### Mean nearest-neighbour distance and effective hole mass of sheets that contain sulfur

This data set lists the mean nearest-neighbour distance and effective hole mass of 6 sheets that contain sulfur, all calculated with PBEsol in GPAW.

```
crystal	mean nearest-neighbour distance (Å)	hole mass (mₑ)
WMo3Se2S6	2.412	0.6
ZrHf2Ti2S10	2.450	0.2
Ga2TeS	2.470	0.2
Hf3SeS5	2.562	0.2
Hf2TeSeS2	2.602	0.2
Pb8Se5S3	2.739	0.1
```

The mean nearest-neighbour distance ranges from 2.412 Å for WMo3Se2S6 to 2.739 Å for Pb8Se5S3. As a general tendency, the effective hole mass is smaller where the mean nearest-neighbour distance is larger.